**Table of density of states near the Fermi level and Fermi velocity for crystals that contain copper**

For 9 crystals that contain copper, I calculated the density of states near the Fermi level and Fermi velocity with LDA in SIESTA 5.4.2. The results are in the table below. The mean atomic mass is simply derived from the formula and is not a calculated result.

```
crystal,DOS within 0.2 eV of the Fermi level (states/eV per atom),mean atomic mass (u),mean Fermi velocity (×10⁵ m/s)
CdCuO2 (P-4m2),0.232,52.0,5.00
NiCu3 (R-3m),0.484,62.3,5.70
Cu2TeS (P4mm),0.577,71.7,4.69
YInCu2 (Heusler),0.322,82.7,6.90
CoCuRhIr (P3m1),1.082,104.4,3.08
TaAlCoCu (Pmm2),0.629,82.6,3.44
Al2CuRu (P4/mmm),0.296,54.6,6.67
NbCu (CsCl type),0.653,78.2,4.41
Cu3Pt (Pmmm),0.334,96.4,7.04
```

There is a general tendency for the density of states near the Fermi level to be lower where the Fermi velocity is higher. For Cu3Pt and CdCuO2 the tendency is reversed. The Fermi velocity is 7.04 ×10⁵ m/s for Cu3Pt and 5.00 ×10⁵ m/s for CdCuO2, while the density of states near the Fermi level is 0.334 states/eV per atom and 0.232 states/eV per atom, so that the density of states near the Fermi level of Cu3Pt is higher despite its higher Fermi velocity. The Fermi velocity ranges from 3.08 ×10⁵ m/s for CoCuRhIr to 7.04 ×10⁵ m/s for Cu3Pt.